**Table of mean nearest-neighbour distance, band gap and formation energy for crystals of space group I-4 that contain tellurium**

The values in the following table are mean nearest-neighbour distance, band gap and formation energy for 13 crystals of space group I-4 that contain tellurium, all computed with PBEsol in VASP.

```
crystal	mean nearest-neighbour distance (Å)	band gap (eV)	formation energy (eV/atom)
Ag2SnPbTe4	2.802	0.00	-0.060
Mg4HgTe5	2.789	1.63	-0.679
AlHgBiTe4	2.730	0.20	-0.167
KGa2AuTe4	2.726	0.00	-0.293
CdGePbTe4	2.712	0.19	-0.092
Mg5Te4Se	2.685	2.28	-0.895
Li2GaInTe4	2.672	1.60	-0.577
ZnAg2GeTe4	2.654	0.00	-0.125
ZnAgAuGeTe4	2.653	0.00	-0.106
ZnGa2Te4	2.635	0.93	-0.328
CdCuAgGeTe4	2.608	0.00	-0.124
MgCu2GeTe4	2.583	0.00	-0.219
InTlTeS4	2.533	0.99	-0.221
```

Among the 5 crystals that contain germanium, the mean band gap is 0.04 eV, compared with 0.95 eV for the remaining ones. There is a tendency for the formation energy to go down as the band gap goes up, with some exceptions. For CdGePbTe4 and KGa2AuTe4 the order is different: CdGePbTe4 has the larger band gap (0.19 eV versus 0.00 eV), while its formation energy (-0.092 eV/atom) is higher than that of KGa2AuTe4 (-0.293 eV/atom).

With PBEsol, calculated band gaps tend to come out smaller than the measured values.